Band gaps of crystals of four elements from calculation

For 9 crystals of four elements, the band gaps were calculated with PBEsol+D3(BJ) using PySCF 2.15.1 and are given below. All calculations start from structures relaxed with PBE+D3(BJ). The mean atomic mass is not a calculated result but follows directly from the formula.

| crystal | structure | band gap (eV) | mean atomic mass (u) |
|---|---|---|---|
| InBi2SbTe6 | Pm | 0.000 | 142.01 |
| Bi3SbTe4Se2 | Cm | 0.148 | 141.70 |
| BiSbTe2S | R3m | 0.159 | 123.60 |
| In6Te4SeS | Cm | 0.314 | 109.20 |
| Ag4I2BrCl | I4mm | 0.851 | 100.08 |
| ZnCdBrCl3 | P3m1 | 2.889 | 60.67 |
| Al4TeSeS2 | P3m1 | 0.198 | 47.33 |
| LiSe2ClO2 | Imm2 | 0.473 | 38.72 |
| LiS2ClO2 | Imm2 | 1.790 | 23.08 |

In this set, InBi2SbTe6 has the smallest band gap, 0.000 eV, and ZnCdBrCl3 the largest, 2.889 eV. In general, the mean atomic mass is lower where the band gap is larger.

Ag4I2BrCl does not follow this tendency: its band gap is larger than that of Al4TeSeS2 (0.851 eV compared with 0.198 eV), yet its mean atomic mass is higher (100.08 u compared with 47.33 u). Crystals that contain tellurium, 5 in this table, reach a mean band gap of 0.164 eV. The remaining crystals have a mean of 1.501 eV.